Here we give the effective electron mass and band gap for 6 crystals of space group R-3m. These are calculated values, obtained with PBE in SIESTA.

```
crystal     electron mass (mₑ)  band gap (eV)
Zr4HfO10                 0.892          3.284
Ca8ZnCdO10               0.845          2.583
GaAlN2                   0.315          2.013
Na2Sn2O3                 0.308          1.582
Cs4HfSnI12               0.350          0.392
ZrGe5N8                  0.096          0.334
```

The effective electron mass ranges from 0.096 mₑ for ZrGe5N8 to 0.892 mₑ for Zr4HfO10. Sorting the table by band gap shows the effective electron mass mostly increasing along with it. GaAlN2 goes against the trend when set beside Cs4HfSnI12. Its band gap is larger, 2.013 eV against 0.392 eV, while its effective electron mass is smaller, 0.315 mₑ against 0.350 mₑ. The 3 crystals that contain oxygen have a mean effective electron mass of 0.682 mₑ, compared with 0.254 mₑ for the rest.